**Results for crystals of space group P4mm that contain ruthenium: lattice parameter a, formation energy, phonon-limited resistivity at 300 K and density of states near the Fermi level**

You'll find 8 crystals of space group P4mm that contain ruthenium listed below together with their lattice parameter a, formation energy, phonon-limited resistivity at 300 K and density of states near the Fermi level, each calculated with r2SCAN using the unnamed plane-wave code.

| crystal | a (Å) | formation energy (eV/atom) | resistivity from phonons at 300 K (μΩ cm) | DOS within 0.2 eV of the Fermi level (states/eV per atom) |
|---|---|---|---|---|
| Al3PtRhRu | 3.0300 | -1.0299 | 8.2 | 0.2 |
| Al3NiIrRu | 2.9811 | -0.8515 | 7.7 | 0.2 |
| Al3NiRhRu | 2.9779 | -0.8858 | 8.3 | 0.3 |
| Al3NiPtRu | 3.0319 | -0.8514 | 11.0 | 0.3 |
| TaAl3Ru2 | 3.0702 | -0.6147 | 51.6 | 0.3 |
| Al3NiCuRu | 2.9743 | -0.5844 | 12.7 | 0.4 |
| NiRuSi2 | 3.1045 | -0.4724 | 48.7 | 0.4 |
| NbPtIrRu | 2.7463 | -0.2343 | 16.9 | 0.7 |

On the whole, crystals with a higher formation energy also have a higher phonon-limited resistivity at 300 K, though not without exceptions. Take NbPtIrRu and TaAl3Ru2, which do not fit: the formation energy of NbPtIrRu is higher (-0.2343 eV/atom, against -0.6147 eV/atom for TaAl3Ru2), whilst its phonon-limited resistivity at 300 K is lower (16.9 μΩ cm, against 51.6 μΩ cm). TaAl3Ru2 has the highest phonon-limited resistivity at 300 K in the table, at 51.6 μΩ cm, and Al3NiIrRu the lowest, at 7.7 μΩ cm.